The data set covers 8 crystals of space group Cm. Their effective hole mass and volume per atom are computed values, from LDA calculations run in CP2K. Unlike the other columns, the mean atomic mass comes straight from the composition and involves no calculation of the crystal.

| crystal | hole mass (mₑ) | mean atomic mass (u) | volume per atom (Å³) |
|---|---|---|---|
| Al6AsP5 | 0.324 | 33 | 20.37 |
| Al4Se3S | 0.429 | 47 | 23.19 |
| Al6As5P | 0.256 | 47 | 21.91 |
| Ga3AlAs4 | 0.125 | 67 | 22.23 |
| Ga4Se3S | 0.241 | 68 | 22.92 |
| Al5InSb4As2 | 0.192 | 74 | 27.04 |
| In4Se3S | 0.118 | 91 | 27.41 |
| YAl2Ga2InSb6 | 0.132 | 94 | 30.64 |

The largest effective hole mass in the table belongs to Al4Se3S (0.429 mₑ), and the smallest to In4Se3S (0.118 mₑ). Sorting the table by mean atomic mass shows that the effective hole mass is mostly smaller where the mean atomic mass is higher, though not in every case. Al5InSb4As2 and Ga3AlAs4 go against this tendency. The mean atomic mass of Al5InSb4As2 is higher (74 u compared with 67 u), but its effective hole mass, at 0.192 mₑ, is larger than the 0.125 mₑ of Ga3AlAs4.